### Films with (100) faces: mean nearest-neighbour distance and electron affinity

The table lists the calculated mean nearest-neighbour distance and electron affinity of 12 films with (100) faces, obtained with r2SCAN in VASP.

```
crystal          crystal structure    film  mean nearest-neighbour distance (Å)  electron affinity (eV)
SnO2(100)                   rutile   9.7 Å                                2.033                    6.28
AlGa2Sb3(100)                 Imm2   6.5 Å                                2.654                    4.65
SrBrF(100)                  P4/nmm   6.3 Å                                2.690                    1.24
Hg5TeSe4(100)                I-4m2   4.4 Å                                2.616                    4.16
ZrO2(100)                   Pca2_1   7.9 Å                                2.026                    3.57
GeSnO4(100)                P-42_1m   9.2 Å                                1.892                    6.09
Tl2CdGeTe4(100)              I-42m   8.3 Å                                2.845                    4.31
MgSb2O6(100)              P4_2/mnm   7.0 Å                                1.947                    6.22
SiO2(100)                 P4_12_12   7.6 Å                                1.615                    1.79
LaTi2TaO8(100)               I-4m2  10.6 Å                                1.870                    3.85
CsAuBr3(100)                I4/mmm   7.6 Å                                2.719                    5.05
Sc3Al2N5(100)                 C2/m  13.2 Å                                2.031                    2.90
```

Tl2CdGeTe4(100) has the largest mean nearest-neighbour distance in the table, at 2.845 Å, and SiO2(100) the smallest, at 1.615 Å. Here electron affinity gives no clear indication of mean nearest-neighbour distance.